**Calculated band gap, density of states near the Fermi level, density and volume per atom, crystals that contain yttrium**

We calculate band gap, density of states near the Fermi level, density and volume per atom for 13 crystals that contain yttrium with PBE, running VASP, and list the results below.

| crystal | structure | band gap (eV) | DOS within 0.2 eV of the Fermi level (states/eV per atom) | density (g/cm³) | volume per atom (Å³) |
|---|---|---|---|---|---|
| YSc2Al2As5 | R3m | 0.0 | 0.2 | 4.88 | 20.655 |
| Y2MnCrO6 | P-6m2 | 0.0 | 0.2 | 4.98 | 12.697 |
| Y2TiAlO6 | P4/mmm | 0.0 | 0.3 | 5.25 | 11.033 |
| YScV2O6 | P-3m1 | 0.0 | 0.3 | 4.59 | 12.000 |
| YPdC2 | Amm2 | 0.0 | 0.3 | 6.58 | 13.836 |
| Y2GaSn2Sb | Amm2 | 0.0 | 0.4 | 6.47 | 25.958 |
| YTiSO6 | P312 | 0.0 | 0.5 | 4.27 | 11.447 |
| Y2AgGe2 | P4/mbm | 0.0 | 0.5 | 6.53 | 21.906 |
| Y4Pd4SiBi | P4/m | 0.0 | 0.6 | 7.69 | 21.984 |
| YVCoCu | Amm2 | 0.0 | 0.8 | 6.31 | 17.260 |
| YZnIn | Imma | 0.0 | 0.8 | 6.63 | 22.467 |
| LiY6Al | P-6m2 | 0.0 | 1.4 | 4.16 | 28.292 |
| LiY6In | P-6m2 | 0.0 | 1.5 | 4.64 | 29.301 |

The density spans from 4.16 g/cm³ for LiY6Al to 7.69 g/cm³ for Y4Pd4SiBi. In this table the volume per atom and the density show no clear relation. The density follows from two numbers: the mean atomic mass and the volume per atom. Dividing the first, in u, by the second, in Å³, and multiplying by 1.6605 gives g/cm³. We split the table: 4 crystals contain oxygen and average 4.77 g/cm³ for the density, the remaining ones 5.99 g/cm³. Some of these crystals exist only on paper, and calculations like these do not show which of them can be made.